Take 6 crystals of three elements. Their elastic constant C11, elastic constant C44, elastic constant C12 and volume per atom, as listed below, were obtained from SevenNet-0+D3(BJ) calculations in SevenNet 0.13.0.

| crystal | C11 (GPa) | C44 (GPa) | C12 (GPa) | volume per atom (Å³) |
|---|---|---|---|---|
| Zn2PbO4 (spinel) | 152.64 | 56 | 130.8 | 12.57 |
| LiNbO3 (R3c) | 171.39 | 46 | 65.9 | 10.76 |
| BaLiF3 (cubic perovskite) | 118.98 | 38 | 41.8 | 12.99 |
| GeSn2Se6 (P-31m) | 85.18 | 3 | 33.9 | 25.32 |
| Ga8Se7S (P3m1) | 73.20 | 7 | 26.0 | 24.38 |
| ScInN2 (I4_1/amd) | 292.72 | 100 | 129.1 | 11.99 |

The elastic constant C11 and the volume per atom tend to go opposite ways. A higher elastic constant C11 usually comes with a smaller volume per atom. There can be exceptions. GeSn2Se6 and Ga8Se7S break the pattern. The elastic constant C11 of GeSn2Se6 is higher: 85.18 GPa against 73.20 GPa. But its volume per atom is larger: 25.32 Å³ against 24.38 Å³. GeSn2Se6 has the largest volume per atom here, 25.32 Å³. LiNbO3 has the smallest, 10.76 Å³.